# Distance to the site's neighbours and change in volume per atom of arsenic-doped crystals

Listed are 8 arsenic-doped crystals together with their distance to the site's neighbours and change in volume per atom. The values were calculated in the unnamed code with PBEsol.

| crystal | crystal structure | defect | mean distance to neighbours (Å) | change in volume (%) |
|---|---|---|---|---|
| ZnTe | zinc blende | As-doped, cell of 54 atoms | 2.81 | 1.291 |
| Si5Ge6Pb | P3m1 | As-doped, cell of 36 atoms | 2.60 | 0.282 |
| PdTe | NiAs type | As-doped, cell of 48 atoms | 2.68 | -0.740 |
| Cu | fcc | As-doped, cell of 27 atoms | 2.56 | 1.552 |
| Ca3GeO | Pm-3m | As-doped, cell of 40 atoms | 3.33 | -0.173 |
| HgTe | zinc blende | As-doped, cell of 32 atoms | 2.81 | 0.632 |
| InP | rock salt | As-doped, cell of 54 atoms | 2.79 | 0.408 |
| Au | fcc | As-doped, cell of 27 atoms | 2.89 | 0.398 |

Comparing the distance to the site's neighbours with the change in volume per atom across the table reveals no evident trend. Of all entries, the distance to the site's neighbours is largest for As-doped Ca3GeO and smallest for As-doped Cu, the values being 3.33 Å and 2.56 Å respectively.